# Computed values of ionisation energy, minimum direct gap and electron affinity: sheets that contain oxygen

Values of ionisation energy, minimum direct gap and electron affinity are given for 11 sheets that contain oxygen. All were calculated with r2SCAN+rVV10 in VASP. Lattice parameters and atomic positions come from an earlier relaxation with PBE+D3(BJ).

| crystal | form | ionisation energy (eV) | minimum direct gap (eV) | electron affinity (eV) |
|---|---|---|---|---|
| Mg4H2O5 | 2 layers | 3.88 | 3.3 | 0.6 |
| SbBrO | single layer | 7.01 | 3.1 | 5.0 |
| Li4I2O | 3 layers | 6.27 | 5.2 | 1.4 |
| NbIBrO | single layer | 5.64 | 1.2 | 4.5 |
| V2O5 | 2 layers | 9.20 | 2.0 | 7.4 |
| InBrO | 2 layers | 7.56 | 2.8 | 4.8 |
| Sb2Te2O | 2 layers | 4.68 | 0.5 | 4.2 |
| Si2CO2 | 3 layers | 7.43 | 3.2 | 4.2 |
| SnPbO2 | 2 layers | 3.47 | 1.9 | 2.0 |
| As2O3 | 2 layers | 6.37 | 4.1 | 2.4 |
| Tl2O | 4 layers | 4.88 | 1.1 | 3.8 |

Of all entries, V2O5 has the largest electron affinity, 7.4 eV, and Mg4H2O5 the smallest electron affinity, 0.6 eV. Where the ionisation energy is higher, the electron affinity is mostly larger as well. The tendency does not hold in every case. Compare Li4I2O and Sb2Te2O: the former has the higher ionisation energy (6.27 eV against 4.68 eV), but its electron affinity is smaller (1.4 eV against 4.2 eV).